Computed electron affinity and ionisation energy of films that contain tin

The table lists electron affinity and ionisation energy for 13 films that contain tin. We compute every value with PBEsol, running the unnamed code.

```
crystal            crystal structure                              film  electron affinity (eV)  ionisation energy (eV)
SnC(11-20)                  wurtzite                   7.1 Å, H-capped                     2.2                    4.77
CaSnO3(10-11)                    R-3                             4.5 Å                     2.3                    4.76
Si3Sn(11-20)                    P3m1                   4.0 Å, H-capped                     2.8                    5.49
Ba2Sn3O8(110)                   C2/m                            17.1 Å                     3.0                    4.97
ZnSnTeSe(11-20)                  R3m                             4.1 Å                     3.5                    5.02
SiGeSn(11-20)                   P3m1                   8.3 Å, H-capped                     3.5                    4.53
Zr2AuIrSn2(11-20)                R3m                             4.5 Å                     4.0                    4.18
ZnBeGeSnP4(100)                  I-4                            13.5 Å                     4.9                    5.01
Mg2SiSnN4(100)                   I-4                             9.4 Å                     5.1                    5.21
SnSeS(110)                      Imma                            13.3 Å                     5.4                    5.82
SnSiO4(100)                      I-4                            13.1 Å                     5.5                    8.06
SnO2(001)                     rutile                             4.8 Å                     5.7                    6.24
Si3SnF(100)                        –  13 Å, H-capped, F at the surface                     6.0                    6.63
```

The ionisation energy runs from 4.18 eV for Zr2AuIrSn2(11-20) up to 8.06 eV for SnSiO4(100). The table shows a clear tendency. Crystals whose electron affinity is larger mostly have an ionisation energy that is higher too. Take Zr2AuIrSn2(11-20) and Si3Sn(11-20). The electron affinity of Zr2AuIrSn2(11-20) is larger, 4.0 eV against 2.8 eV, but its ionisation energy, 4.18 eV, is lower than that of Si3Sn(11-20), 5.49 eV. With 5.4 eV for SnSeS(110) and 5.5 eV for SnSiO4(100), the electron affinity barely differs, yet we get 5.82 eV and 8.06 eV for the ionisation energy.